Arsenic-doped crystals, calculated distance to the site's neighbours and change in volume per atom

We calculated distance to the site's neighbours and change in volume per atom for 19 arsenic-doped crystals with PBEsol, using VASP. The table gives the results.

```
crystal     crystal structure                                                                 defect  mean distance to neighbours (Å)  change in volume (%)
In2CS                    P3m1                                             As-doped, cell of 36 atoms                           2.5965                 3.361
CoNi3Si8                 Cmmm                                             As-doped, cell of 24 atoms                           2.5799                 1.889
Ti3TaSi4                 Pmmm                                             As-doped, cell of 32 atoms                           2.8215                 1.271
Cd3SeS2                  P3m1                                             As-doped, cell of 24 atoms                           2.5837                 0.900
NiSi3P4                 I-42m                                             As-doped, cell of 32 atoms                           2.3611                 0.818
NiRuSi2                  P2_1                                             As-doped, cell of 32 atoms                           2.6619                 0.796
PbSnS2                   R-3m                                             As-doped, cell of 28 atoms                           2.8857                 0.742
Nb2PC                P6_3/mmc                                             As-doped, cell of 32 atoms                           2.6127                 0.663
CoGe                    P2_13                                             As-doped, cell of 32 atoms                           2.6292                 0.182
Si5Ge                    C2/m                                             As-doped, cell of 36 atoms                           2.4452                -0.087
Pb4TeSe2S                Pmmm                                             As-doped, cell of 32 atoms                           2.9682                -0.140
Sn2TeSe                  R-3m                                             As-doped, cell of 28 atoms                           2.8943                -0.325
Si4Ge                     R3m                                             As-doped, cell of 30 atoms                           2.4208                -0.329
BeCd2HgSe4               Pmm2                                             As-doped, cell of 32 atoms                           2.4310                -0.409
Sn3Te2Se                P-3m1  As-doped, −0.75% biaxial strain in the (0001) plane, cell of 24 atoms                           2.9144                -0.671
Sn2SeS3                  Ima2                                             As-doped, cell of 24 atoms                           2.7309                -0.831
Rh3Pb2Se2                R-3m                                             As-doped, cell of 28 atoms                           2.6449                -1.259
Fe3Sn                   Fm-3m                                             As-doped, cell of 32 atoms                           2.3956                -1.561
BaMg2Bi2                P-3m1                                             As-doped, cell of 30 atoms                           2.7571                -1.789
```

The distance to the site's neighbours varies without clear regard to the change in volume per atom. The largest distance to the site's neighbours is found for As-doped Pb4TeSe2S and the smallest distance to the site's neighbours for As-doped NiSi3P4, at 2.9682 Å and 2.3611 Å. Separating the 3 crystals that contain tellurium gives a mean distance to the site's neighbours of 2.9256 Å for them and 2.5974 Å for the rest.